Calculated band gap, elastic constant C33 and elastic constant C13 of crystals that contain phosphorus

The table below lists the band gap, elastic constant C33 and elastic constant C13 of 6 crystals that contain phosphorus, as calculated with PBE+D3(BJ) in CP2K.

| crystal | structure | band gap (eV) | C33 (GPa) | C13 (GPa) |
|---|---|---|---|---|
| CdSnBiP | R3m | 0.0 | 65.2 | 17.66 |
| Sn2P | I4_1/amd | 0.0 | 110.3 | 37.99 |
| GaInSbP | R3m | 0.0 | 114.3 | 29.19 |
| Ga2SbP | P-4m2 | 0.3 | 100.3 | 43.31 |
| AlIn2P3 | I-4m2 | 1.3 | 101.6 | 56.78 |
| AlInP2 | P-4m2 | 1.7 | 107.5 | 58.54 |

A larger band gap is, for the most part, accompanied by a higher elastic constant C13. Averaged over the 3 crystals that contain indium, the band gap is 1.0 eV. For the remaining crystals the mean is 0.1 eV.